**Poisson's ratio, elastic constant C13 and Young's modulus results for crystals that contain sulfur**

The table below lists the Poisson's ratio, elastic constant C13 and Young's modulus of 10 crystals that contain sulfur, calculated with PET-OMAD-S in UPET 0.3.1.

```json
[
  {"crystal": "HgPb2TeS2", "structure": "P3m1", "Poisson's ratio": 0.3889, "C13 (GPa)": 6.5, "Young's modulus (GPa)": 15.77},
  {"crystal": "Ge3SnSe2S6", "structure": "R-3m", "Poisson's ratio": 0.2331, "C13 (GPa)": 21.6, "Young's modulus (GPa)": 77.63},
  {"crystal": "Cd2TeS", "structure": "P3m1", "Poisson's ratio": 0.3841, "C13 (GPa)": 34.7, "Young's modulus (GPa)": 33.01},
  {"crystal": "MgZnSeS", "structure": "P3m1", "Poisson's ratio": 0.3341, "C13 (GPa)": 37.7, "Young's modulus (GPa)": 56.82},
  {"crystal": "KCu4S3", "structure": "P4/mmm", "Poisson's ratio": 0.3442, "C13 (GPa)": 39.3, "Young's modulus (GPa)": 46.77},
  {"crystal": "Be3Cd3Se5S", "structure": "P3m1", "Poisson's ratio": 0.3275, "C13 (GPa)": 40.0, "Young's modulus (GPa)": 63.01},
  {"crystal": "Be5CdTe3S3", "structure": "P3m1", "Poisson's ratio": 0.2867, "C13 (GPa)": 42.3, "Young's modulus (GPa)": 82.89},
  {"crystal": "MgGeS3", "structure": "R-3", "Poisson's ratio": 0.3131, "C13 (GPa)": 46.4, "Young's modulus (GPa)": 84.69},
  {"crystal": "ZnCd2HgS4", "structure": "P-4m2", "Poisson's ratio": 0.3595, "C13 (GPa)": 56.0, "Young's modulus (GPa)": 53.35},
  {"crystal": "HfCu4S4", "structure": "I-42m", "Poisson's ratio": 0.3172, "C13 (GPa)": 66.5, "Young's modulus (GPa)": 93.07}
]
```

In most cases, the crystals with the higher Poisson's ratio showed the lower Young's modulus. HfCu4S4 and Ge3SnSe2S6 went against this trend. HfCu4S4 had the higher Poisson's ratio of the two (0.3172 against 0.2331), yet its Young's modulus was higher: 93.07 GPa against 77.63 GPa. Averaged over the 3 crystals that contain selenium, the Poisson's ratio was 0.2982. For the rest it was 0.3420.